## Defect formation energy and outward shift of the neighbours of point defects in crystals that contain iodine

The table lists the defect formation energy and outward shift of the neighbours of 10 point defects in crystals that contain iodine, calculated with PBE in VASP.

\begin{tabular}{lrrrr}
\hline
crystal & crystal structure & defect & defect formation energy (eV) & mean outward shift of neighbours (Å) \\
\hline
Mg2CdPI2Cl & P4/mmm & Cd-on-P antisite, cell of 28 atoms & 1.335 & 0.365 \\
Li4PbSe2I2 & P4/mmm & Pb-on-I antisite (4-fold site), cell of 36 atoms & 2.501 & -0.065 \\
Mg2AsI & R3m & Mg vacancy (4-fold site), cell of 27 atoms & 1.474 & 0.340 \\
Na3I2Cl & P-3m1 & Cl vacancy, cell of 23 atoms & 4.306 & 0.049 \\
Hg2AsI & R3m & I vacancy, cell of 27 atoms & 1.855 & 0.447 \\
CsMnI3 & P6\_3/mmc & I vacancy, cell of 29 atoms & 2.326 & 0.397 \\
Li4IN & R-3m & Li vacancy (6-fold site), cell of 23 atoms & 1.114 & -0.258 \\
La2Ir2I & P6\_3/mmc & La-on-Ir antisite, cell of 30 atoms & 2.588 & -0.167 \\
CdHgAsI & R3m & Hg vacancy, cell of 27 atoms & 0.854 & 0.213 \\
CuI & zinc blende & Cu-on-I antisite, cell of 32 atoms & 2.736 & -0.189 \\
\hline
\end{tabular}

The table shows no clear relation between outward shift of the neighbours and defect formation energy. The 3 crystals that contain arsenic have a mean outward shift of the neighbours of 0.333 Å. For the others the mean is 0.019 Å.

Defect energies are for neutral defects, with atoms exchanged with the pure elements.